The following 15 crystals that contain cadmium are listed with their formation energy and band gap, as calculated with PBEsol in the program Quantum ESPRESSO. Mean atomic masses are given for reference. They follow from the chemical formulas and are not results of the calculations.

| crystal | structure | mean atomic mass (u) | formation energy (eV/atom) | band gap (eV) |
|---|---|---|---|---|
| MgGa4CdO8 | F-43m | 38.83 | -1.958 | 2.30 |
| MgCr4CdSe8 | F-43m | 69.75 | -0.593 | 0.43 |
| ZnCd2Hg2Te5 | R3m | 132.94 | -0.259 | 0.00 |
| CdNiO2 | R-3m | 50.78 | -0.751 | 0.00 |
| CdSn4Te3S2 | I4mm | 103.42 | -0.314 | 0.00 |
| Li2CdPb | Heusler | 83.37 | -0.291 | 0.00 |
| Zn2Cd3Te5 | R3m | 110.60 | -0.359 | 0.68 |
| Zn5CdSe6 | P3m1 | 76.09 | -0.628 | 0.85 |
| Cd5HgSe6 | P-3m1 | 103.04 | -0.395 | 0.00 |
| Mg7CdTe2S6 | P3m1 | 45.63 | -1.133 | 0.69 |
| Mg3CdTe4 | Cm | 86.97 | -0.706 | 1.75 |
| Cd4Ge4As3P5 | Cm | 69.99 | 0.047 | 0.00 |
| Zn4CdTe2Se3 | R3m | 86.60 | -0.495 | 0.00 |
| ZnAlGa3CdO8 | R3m | 38.71 | -1.977 | 2.27 |
| Cd8Se5S3 | P2/m | 86.89 | -0.484 | 0.00 |

Of the crystals in the table, Cd4Ge4As3P5 has the highest formation energy at 0.047 eV/atom, and ZnAlGa3CdO8 has the lowest, at -1.977 eV/atom. As a rule, a larger band gap goes with a lower formation energy, though the pattern is not strict.

The trend does not hold everywhere. Compared with CdNiO2, Zn2Cd3Te5 has a larger band gap (0.68 eV against 0.00 eV), but its formation energy is higher (-0.359 eV/atom against -0.751 eV/atom). On average, the formation energy is -1.562 eV/atom for the 3 crystals that contain oxygen and -0.467 eV/atom for the rest.